## Calculated change in volume per atom, distance to the site's neighbours and substitution energy of point defects in crystals that contain lithium

The table covers 10 point defects in crystals that contain lithium. Its columns give the change in volume per atom, distance to the site's neighbours and substitution energy. Every value comes from a calculation with PBEsol in GPAW.

| crystal | crystal structure | defect | change in volume (%) | mean distance to neighbours (Å) | substitution energy (eV) |
|---|---|---|---|---|---|
| K3LiGe4 | Pnma | Ba-doped, cell of 32 atoms | -0.88 | 3.8274 | -0.248 |
| Li2CdPd | Heusler | Sb-doped, cell of 32 atoms | 2.79 | 2.7485 | -0.195 |
| LiBr | wurtzite | Na-doped, cell of 36 atoms | 1.91 | 2.7776 | 0.188 |
| Li2Cu2TeSe | P4mm | As-doped, cell of 24 atoms | -2.59 | 2.6024 | 0.332 |
| LiC | Immm | Ca-doped, cell of 32 atoms | 3.96 | 2.5253 | 0.707 |
| LiFeP | P4/nmm | Cl-doped, cell of 24 atoms | 0.00 | 2.1669 | 1.544 |
| CaLiP | P-62m | In-doped, cell of 27 atoms | 2.58 | 3.0765 | 2.128 |
| Li2AlInSe4 | I-4 | Hg-doped, cell of 32 atoms | 1.15 | 2.6381 | 2.949 |
| Li2ZnCl4 | spinel | Se-doped, cell of 28 atoms | 1.30 | 2.5953 | 2.952 |
| Li | hcp | W-doped, cell of 48 atoms | -3.52 | 2.8594 | 4.410 |

In distance to the site's neighbours, Ba-doped K3LiGe4 leads the table with 3.8274 Å. Cl-doped LiFeP comes last with 2.1669 Å. No clear trend links the distance to the site's neighbours to the substitution energy in these crystals. Each defect is neutral. Its energy assumes that atoms go to or come from the pure elements.